**Formation energy, density, elastic constant C13 and elastic constant C33 of crystals that contain gallium**

11 crystals that contain gallium, formation energy, density, elastic constant C13 and elastic constant C33. All values calculated with SevenNet-0 in SevenNet.

\begin{tabular}{lrrrrr}
\hline
crystal & structure & formation energy (eV/atom) & density (g/cm³) & C13 (GPa) & C33 (GPa) \\
\hline
MgScGaC2 & P-4m2 & 0.370 & 3.638 & 59 & 225.0 \\
YGaN2 & P4/mmm & -0.822 & 6.119 & 136 & 369.7 \\
AlGa4As4N & R3m & -0.230 & 4.811 & 38 & 106.7 \\
GaBiO3 & R32 & -1.415 & 8.187 & 109 & 172.6 \\
AlGaO3 & R3m & -2.422 & 4.870 & 102 & 331.0 \\
Ga2FePt & P4/mmm & -0.373 & 11.755 & 108 & 142.7 \\
GaBiO4 & P3\_121 & -1.049 & 5.896 & 12 & 51.4 \\
Mn6AlGaC2 & P4/mmm & -0.200 & 6.741 & 97 & 247.2 \\
Ba2GaAuO4 & P4/mmm & -1.686 & 7.333 & 44 & 107.5 \\
Al2GaInO6 & P-6m2 & -2.047 & 4.969 & 92 & 259.7 \\
LaGaHg & P-6m2 & -0.573 & 8.835 & 43 & 45.5 \\
\hline
\end{tabular}

As a tendency, elastic constant C13 is higher in crystals whose elastic constant C33 is higher. One exception: Al2GaInO6, with elastic constant C33 259.7 GPa, has an elastic constant C13 of 92 GPa, while GaBiO3, with elastic constant C33 172.6 GPa, has 109 GPa. So Al2GaInO6 has the higher elastic constant C33 but its elastic constant C13 is lower. MgScGaC2 and Ga2FePt form another exception: MgScGaC2 has the higher elastic constant C33 (225.0 GPa against 142.7 GPa), yet its elastic constant C13 is lower (59 GPa against 108 GPa).